We look at 7 crystals of space group Pmm2 that contain selenium in this table. The band gap, lattice parameter b and lattice parameter a were calculated with revTPSS, using VASP. The mean atomic mass is listed for comparison. It is worked out from the formula alone.

\begin{tabular}{lrrrr}
\hline
crystal & band gap (eV) & b (Å) & mean atomic mass (u) & a (Å) \\
\hline
TiGeSeO2 & 0.4 & 5.164 & 46 & 3.809 \\
TiSnSeO2 & 0.0 & 5.078 & 56 & 3.738 \\
TiPbSeO2 & 0.0 & 5.048 & 73 & 3.766 \\
NaLiSb2Se4 & 0.2 & 5.736 & 74 & 4.027 \\
MgHgTeSe & 0.6 & 4.499 & 108 & 4.495 \\
ZnHgTeSe & 0.0 & 4.340 & 118 & 4.285 \\
CdHgTeSe & 0.0 & 4.520 & 130 & 4.522 \\
\hline
\end{tabular}

Crystals with a higher mean atomic mass tend to have a larger lattice parameter a as well. TiSnSeO2 and TiGeSeO2 break the pattern. TiSnSeO2 has the higher mean atomic mass, at 56 u against 46 u. Its lattice parameter a, 3.738 Å, is smaller than the 3.809 Å of TiGeSeO2. Of all crystals here, CdHgTeSe has the largest lattice parameter a: 4.522 Å. TiSnSeO2 has the smallest lattice parameter a: 3.738 Å. Here is a group series: TiGeSeO2 3.809 Å, TiSnSeO2 3.738 Å, TiPbSeO2 3.766 Å. Only one element is swapped, each time for the next one down. The lattice parameter a shows no steady trend. The 3 crystals that contain tellurium have a mean lattice parameter a of 4.434 Å. For the others the mean is 3.835 Å.